The table lists the calculated change in volume per atom and distance to the site's neighbours of 12 zinc-doped crystals that contain silicon, obtained with SevenNet-l3i5 in SevenNet.

| crystal | crystal structure | defect | change in volume (%) | mean distance to neighbours (Å) |
|---|---|---|---|---|
| Co2NiRuSi8 | P4/mmm | Zn-doped, cell of 24 atoms | 3.58 | 2.540 |
| CoNi3Si4 | R3 | Zn-doped, cell of 32 atoms | 2.30 | 2.551 |
| CoSi | P2_13 | Zn-doped, cell of 32 atoms | 2.04 | 2.607 |
| SiN2 | Pa-3 | Zn-doped, cell of 48 atoms | 0.85 | 2.071 |
| ZrCuSiP | P4/nmm | Zn-doped, cell of 32 atoms | 0.78 | 2.530 |
| AlCo4SiO8 | F-43m | Zn-doped, cell of 28 atoms | 0.75 | 2.118 |
| Ni7Si4 | P-6m2 | Zn-doped, cell of 33 atoms | 0.75 | 2.333 |
| MgSiN2 | R-3m | Zn-doped, cell of 28 atoms | 0.42 | 2.204 |
| Pd4Pt2Si3 | Amm2 | Zn-doped, cell of 36 atoms | 0.36 | 2.577 |
| BaSi2 | Pnma | Zn-doped, cell of 48 atoms | 0.05 | 2.588 |
| ScInSi2O7 | C2 | Zn-doped, cell of 44 atoms | −0.54 | 2.199 |
| CuAgHgSiSe4 | I-4 | Zn-doped, cell of 32 atoms | −1.68 | 2.586 |

Distance to the site's neighbours and change in volume per atom are not clearly related in these crystals. The distance to the site's neighbours of Zn-doped Co2NiRuSi8 (2.540 Å) is close to that of Zn-doped ZrCuSiP (2.530 Å), while the change in volume per atom is 3.58 % and 0.78 % respectively. The largest distance to the site's neighbours, 2.607 Å, belongs to Zn-doped CoSi, the smallest, 2.071 Å, to Zn-doped SiN2.